## Point defects in crystals that contain magnesium: maximum shift of a host atom and defect formation energy

The table lists the maximum shift of a host atom and defect formation energy of 9 point defects in crystals that contain magnesium, calculated with MACE-MPA-0 in MACE.

```
crystal      crystal structure                                                                       defect  max. shift of a host atom (Å)  defect formation energy (eV)
Mg5ZnO6                   P2/m                                   Mg vacancy (site 2 of 3), cell of 23 atoms                          0.117                          7.10
CaMgTe2                   P3m1  Mg interstitial, +1.2% biaxial strain in the (0001) plane, cell of 37 atoms                          0.147                          1.49
MgZn3Cd2O6                  Cm                                   Cd vacancy (site 1 of 2), cell of 35 atoms                          0.270                          3.64
MgAl4CdO8                F-43m                                            Li interstitial, cell of 29 atoms                          0.388                          2.16
MgZn5O6                   P3m1                                   Zn vacancy (site 2 of 5), cell of 35 atoms                          0.562                          4.44
Mg2ZnCdO4                 P3m1                          O vacancy (next to 3 Cd and 1 Mg), cell of 31 atoms                          0.624                          2.73
Mg2Cd3Te5                  R3m                                   Te vacancy (site 3 of 5), cell of 29 atoms                          0.745                          3.81
Rb3NaMg4F12              Im-3m                                            Cu interstitial, cell of 41 atoms                          1.074                          3.87
Mg2SiGeO6                   Cm                    O vacancy (next to 2 Ge, 1 Mg and 1 Si), cell of 29 atoms                          1.139                          4.45
```

Of all entries, the O vacancy in Mg2SiGeO6 has the largest maximum shift of a host atom (1.139 Å) and the Mg vacancy in Mg5ZnO6 the smallest maximum shift of a host atom (0.117 Å). Sorting the rows by maximum shift of a host atom leaves the defect formation energy without any recognisable pattern. The defects carry no charge. Atoms removed or added are exchanged with the pure elements.